## Worked example: mean nearest-neighbour distance and elastic constant C44 of crystals of three elements

All the values in the table below come from calculations, not measurements: PBEsol in Quantum ESPRESSO 7.5 was used to work out the mean nearest-neighbour distance and elastic constant C44 of 8 crystals of three elements.

| crystal | structure | mean nearest-neighbour distance (Å) | C44 (GPa) |
|---|---|---|---|
| GaInN2 | P3m1 | 1.99 | 59.6 |
| CsCdH3 | cubic perovskite | 2.29 | 37.1 |
| Ta2VN3 | R32 | 2.15 | 252.9 |
| Ca3SiO | Pm-3m | 2.52 | 53.6 |
| Ga2BP3 | P3m1 | 2.16 | 58.8 |
| ZnMoN2 | P6_3/mmc | 2.12 | 61.2 |
| ScInO3 | cubic perovskite | 2.17 | 22.5 |
| NbRuBi | half-Heusler | 2.70 | 43.8 |

The mean nearest-neighbour distance ranges from 1.99 Å for GaInN2 up to 2.70 Å for NbRuBi. The mean nearest-neighbour distance and the elastic constant C44 tend to move in opposite directions in this table, although not without exception. Compare Ta2VN3 with GaInN2. Although Ta2VN3 has the larger mean nearest-neighbour distance of the two (2.15 Å and 1.99 Å), its elastic constant C44 of 252.9 GPa is higher than the 59.6 GPa of GaInN2.